In this example we computed the ionisation energy, band gap and electron affinity of 7 films with (001) faces. Every calculation used HSE03 and was run in VASP 6.6.1. Before these calculations, the crystal structures had been relaxed with PBE.

```
crystal,crystal structure,film,ionisation energy (eV),band gap (eV),electron affinity (eV)
NaMgAs(001),P4/nmm,14.4 Å,3.25,1.477,1.8
SnF2(001),P4_12_12,10.6 Å,6.21,4.118,2.1
ScN(001),–,"14 Å, Sc at the surface",3.95,0.771,3.2
Ge(001),diamond,"13.0 Å, H-capped",4.90,1.226,3.7
SiGeO4(001),P2/c,9.3 Å,8.61,4.722,3.9
TiO2(001),C2/m,12.7 Å,7.79,3.756,4.0
GeO2(001),P4_12_12,11.0 Å,9.16,3.437,5.7
```

The ionisation energy and the electron affinity tended to move together. Crystals whose ionisation energy was higher mostly had an electron affinity that was larger. Not all crystals followed this. Compared with ScN(001), SnF2(001) had a higher ionisation energy, 6.21 eV against 3.95 eV, and still a smaller electron affinity, 2.1 eV against 3.2 eV. We split the table into two groups. The 3 crystals that contain oxygen had a mean ionisation energy of 8.52 eV, and the rest had a mean of 4.58 eV. The highest ionisation energy in the table belonged to GeO2(001), with 9.16 eV, and the lowest to NaMgAs(001), with 3.25 eV.